For 8 crystals that contain potassium, the table gives the band gap and effective electron mass as we calculate them with AM05, using Quantum ESPRESSO. With AM05, calculated band gaps tend to fall below measured values.

```
crystal,structure,band gap (eV),electron mass (mₑ)
KLaHf2O6,Fm-3m,2.67,3.230
KLaZr2O6,Fm-3m,2.50,2.429
KN3,R-3m,4.40,1.133
KLaTi2O6,Fm-3m,1.82,0.549
K2TlBiCl6,Fm-3m,1.97,0.293
KZnP,P-6m2,0.89,0.142
KZnSb,P-6m2,0.51,0.055
KZnAs,P-6m2,0.33,0.048
```

The effective electron mass tends to rise with the band gap: where the band gap is larger, the effective electron mass is mostly larger too. KN3 and KLaHf2O6 go against this tendency. The band gap of KN3 is larger (4.40 eV against 2.67 eV), yet its effective electron mass is smaller (1.133 mₑ against 3.230 mₑ).